To get a feel for how such data can be read, we start from a table of 9 crystals of space group P2_1/m that contain silicon. Their lattice parameter b and formation energy were calculated with PET-OMAD-S in UPET.

| crystal | b (Å) | formation energy (eV/atom) |
|---|---|---|
| Si3C | 3.52 | 0.60 |
| Si2GeSb4 | 4.16 | 0.34 |
| Si2GeP4 | 3.67 | 0.12 |
| Si2PbN4 | 3.09 | -0.36 |
| MoSiGe | 3.38 | -0.40 |
| Si2SnN4 | 3.06 | -0.70 |
| TiIrSi2 | 3.95 | -0.71 |
| Si2GeN4 | 2.97 | -0.90 |
| Zr2SiGe | 3.81 | -0.97 |

It is worth checking whether the lattice parameter b and the formation energy are related, but in this table there is no clear connection between them.